**Density of states near the Fermi level and maximum atomic spin moment in a set of point defects in crystals that contain manganese**

The table gives calculated density of states near the Fermi level and maximum atomic spin moment for 8 point defects in crystals that contain manganese. The calculations were done in SIESTA at the vdW-DF-cx level. Before these calculations, the crystal structures had been relaxed with PBEsol.

```
crystal      crystal structure                                                                 defect  DOS within 0.4 eV of the Fermi level (states/eV per atom)  max. spin moment of an atom (μB)
Mg2Mn3AlSe8               R-3m                                             Ga-doped, cell of 28 atoms                                                       0.39                               4.0
MnB2                    P6/mmm                                       N interstitial, cell of 25 atoms                                                       0.46                               2.0
Mn2AlB2                   Cmmm                                             Cu-doped, cell of 25 atoms                                                       0.49                               0.5
Mn2SeS                    C2/m  Br-doped, +3.6% biaxial strain in the (11-20) plane, cell of 36 atoms                                                       0.60                               4.2
Sc2MnPt9                P4/mmm                                       O interstitial, cell of 25 atoms                                                       0.67                               3.8
MnNiP                    P-62m                                                               11.1% Se                                                       0.68                               2.3
MnFe2Ni6Pt3               Pmm2                                                               16.7% Li                                                       0.81                               3.5
MnFe3                   P4/mmm                            Fe vacancy (next to 8 Fe), cell of 31 atoms                                                       1.32                               2.0
```

Knowing the maximum atomic spin moment of a crystal in this table does not tell us much about its density of states near the Fermi level. Of all the crystals in the table, Br-doped Mn2SeS has the largest maximum atomic spin moment (4.2 μB) and Cu-doped Mn2AlB2 the smallest (0.5 μB).